For 18 point defects in crystals that contain carbon, the density of states near the Fermi level and defect formation energy were calculated with PBEsol using Quantum ESPRESSO, and the results are collected below.

```
crystal    crystal structure                                             defect  DOS within 0.4 eV of the Fermi level (states/eV per atom)  defect formation energy (eV)
NbSiC2                P6_3mc                  Nb interstitial, cell of 33 atoms                                                       0.31                           1.4
TiTaC2                P4/mmm                       Ti vacancy, cell of 31 atoms                                                       0.26                           6.8
Zr6CN5                  Cmmm    C-on-N antisite (site 2 of 3), cell of 24 atoms                                                       0.27                           1.8
Si2Ge3C                   Cm  Ge-on-Si antisite (next to 2 C), cell of 36 atoms                                                       0.10                           0.2
Hf2Ti2C3N                R3m                  C-on-N antisite, cell of 32 atoms                                                       0.18                           2.1
NbAlSiC                  R3m                Si-on-Al antisite, cell of 28 atoms                                                       0.28                           0.3
Si4GeC                  P3m1                 Si-on-C antisite, cell of 24 atoms                                                       0.12                          −1.7
Hf2Ti2CN3               R-3m                        C vacancy, cell of 31 atoms                                                       0.32                           1.2
ZrHfCN                P4/mmm                        N vacancy, cell of 31 atoms                                                       0.23                           3.8
TaNbC                   P3m1                Ta-on-Nb antisite, cell of 27 atoms                                                       0.36                          −0.2
Nb2CN                   Pmmn                  C-on-N antisite, cell of 32 atoms                                                       0.39                           1.1
Ti4CN3                  Cmmm    C-on-N antisite (site 1 of 2), cell of 32 atoms                                                       0.34                           2.0
NbVC                    P3m1                        V vacancy, cell of 26 atoms                                                       0.67                           4.6
SiGe2C                 P-4m2                Ge-on-Si antisite, cell of 32 atoms                                                       0.10                           0.1
CrMoC2              P6_3/mmc                        C vacancy, cell of 31 atoms                                                       0.42                           1.3
Si3Ge3SnC               P3m1         Ge vacancy (site 2 of 3), cell of 31 atoms                                                       0.18                           2.7
CrMo3C2N2              P-6m2                  N-on-C antisite, cell of 32 atoms                                                       0.41                          −1.2
Si4GeC3                 Pmm2  Ge-on-Si antisite (next to 2 C), cell of 32 atoms                                                       0.10                           0.5
```

Looking at the defect formation energy, the Si-on-C antisite in Si4GeC is at the low end of the table with −1.7 eV and the Ti vacancy in TiTaC2 at the high end with 6.8 eV. The density of states near the Fermi level does not follow the defect formation energy in any clear way here. The defects are neutral, and their energies are for atoms exchanged with the pure elements.